Using UPET with PET-OMat-S, the maximum zone-centre phonon frequency without LO shift, elastic constant C11, elastic constant C44 and transverse speed of sound were calculated for each of 8 crystals of space group P3m1, and the table records the results.

```
crystal,"max. phonon at Γ, no LO shift (cm⁻¹)",C11 (GPa),C44 (GPa),transverse speed of sound (km/s)
Al4SbAs3,359.6,107.29,29.6,3.03
Mn2Fe3Co,281.5,336.11,99.9,3.59
TiCo8Mo3,384.7,349.44,81.2,3.26
Mg2Cd4Te3S3,292.7,62.37,11.8,1.78
Ga5InAs6,258.0,105.59,30.5,2.59
HgPbTeSe,134.5,38.84,1.6,0.68
GaBPN,871.6,314.25,84.0,5.12
GaIn5As3P3,312.9,94.13,25.0,2.44
```

In this set, the elastic constant C11 ranged from 38.84 GPa for HgPbTeSe to 349.44 GPa for TiCo8Mo3. The table showed a tendency for the elastic constant C44 to be higher in crystals whose elastic constant C11 was higher. For Al4SbAs3 compared with Ga5InAs6, the tendency was reversed. The elastic constant C11 was 107.29 GPa against 105.59 GPa, while the elastic constant C44 was 29.6 GPa against 30.5 GPa, so Al4SbAs3 had the higher elastic constant C11 and still the lower elastic constant C44. Averaged over the 3 crystals that contain arsenic, the elastic constant C11 was 102.34 GPa. The remaining crystals averaged 220.20 GPa.